Listed are 21 crystals of three elements together with their Fermi velocity, mean nearest-neighbour distance and density. The numbers come from calculations with PBE, run in the unnamed code.

```
crystal              mean Fermi velocity (×10⁵ m/s)  mean nearest-neighbour distance (Å)  density (g/cm³)
TaNbP2 (P3m1)                                 2.227                                 2.42              7.1
AuPdSn2 (P-3m1)                               8.966                                 2.80             10.2
Ag2SnBi (P-6m2)                              10.241                                 3.04              9.3
MnNi2Ge (Heusler)                             4.053                                 2.51              8.3
GaCuSe2 (P3m1)                                2.569                                 2.42              5.3
TaCo2Ni (Pmm2)                                2.737                                 2.47             11.8
LiZrS2 (R3m)                                  5.133                                 2.62              3.7
CoNi2Ru (C2/m)                                2.492                                 2.53              9.8
Co2NiMo (Pmm2)                                2.432                                 2.46              9.5
BaSiGe (R3m)                                  3.760                                 2.85              4.6
CrCo2Si (Heusler)                             1.982                                 2.44              7.4
TiZn2Ge (P4/mmm)                              5.748                                 2.72              6.9
InHF (half-Heusler)                           3.234                                 2.43              5.1
HfZn2Ge (P4/mmm)                              6.869                                 2.80              9.5
FeCo2Pd (P4mm)                                3.388                                 2.51              9.4
AlCu2Au (Heusler)                            12.291                                 2.64             10.3
VMoN2 (Pmm2)                                  3.758                                 2.11              7.7
CoNiCu (Fmm2)                                 2.656                                 2.43              8.8
Ni2BrN (P-6m2)                                2.054                                 2.24              6.9
Al2CoCu (Heusler)                             5.394                                 2.53              5.9
MnFe2Co (P2/m)                                2.279                                 2.44              8.2
```

The Fermi velocity spans a range from 1.982 ×10⁵ m/s for CrCo2Si up to 12.291 ×10⁵ m/s for AlCu2Au, which mark the lowest and highest values in the set. By and large, the mean nearest-neighbour distance and the Fermi velocity rise together here: where the mean nearest-neighbour distance is larger, the Fermi velocity is usually higher too. A case that breaks the pattern is Co2NiMo. Its mean nearest-neighbour distance of 2.46 Å is larger than the 2.11 Å of VMoN2, and yet its Fermi velocity, at 2.432 ×10⁵ m/s, is lower than the 3.758 ×10⁵ m/s of VMoN2. LiZrS2 and AlCu2Au have nearly the same mean nearest-neighbour distance (2.62 Å and 2.64 Å), but their Fermi velocities differ clearly: 5.133 ×10⁵ m/s against 12.291 ×10⁵ m/s.